Each row holds one of 14 point defects in crystals that contain selenium. The columns give the distance to the site's neighbours and change in volume per atom, calculated with LDA in CP2K 2026.2.

```
crystal      crystal structure                                                                defect  mean distance to neighbours (Å)  change in volume (%)
Ga2SeS                     R3m                                                                25% Cd                           2.4827                 2.170
BiSb3Te5Se                 R3m                                             I-doped, cell of 30 atoms                           3.1949                 0.933
Al2Se2BrCl                Pmm2                     6.25% Sb, −1.2% biaxial strain in the (001) plane                           2.6629                 0.891
Cd3Se2S                  P-3m1                                            As-doped, cell of 24 atoms                           2.7337                 0.760
Se                          C2                     8.33% Bi, +2% biaxial strain in the (11-20) plane                           2.7635                 0.376
GaIn3Se4                  P3m1                                                              8.33% Ge                           2.5212                -0.103
GeSb2Te2Se2               R-3m                                            As-doped, cell of 28 atoms                           2.8682                -0.251
GaSe                    P6_3mc                                                              12.5% Si                           2.3802                -0.301
Mo2TeSe2S                 P3m1  Br-doped, +1.5% biaxial strain in the (0001) plane, cell of 24 atoms                           2.6031                -0.420
ZrSeS                     C2/m                                             P-doped, cell of 36 atoms                           2.5254                -0.837
CdHgSeS                   P3m1                                             P-doped, cell of 36 atoms                           2.4576                -0.841
ZnSe                  wurtzite                      16.7% Al, +2% biaxial strain in the (0001) plane                           2.4435                -0.938
Bi3Se4                    R-3m                                                                 25% S                           2.9438                -2.811
SnSe                    I4/mmm                      25% Al, +0.75% biaxial strain in the (001) plane                           2.7784                -5.065
```

No clear link between the distance to the site's neighbours and the change in volume per atom appears in these data. Ga2SeS with 25% Cd has the largest change in volume per atom, with 2.170 %. SnSe with 25% Al has the smallest, with -5.065 %. The distance to the site's neighbours is almost equal for Se with 8.33% Bi (2.7635 Å) and SnSe with 25% Al (2.7784 Å). The change in volume per atom is 0.376 % for Se with 8.33% Bi and -5.065 % for SnSe with 25% Al.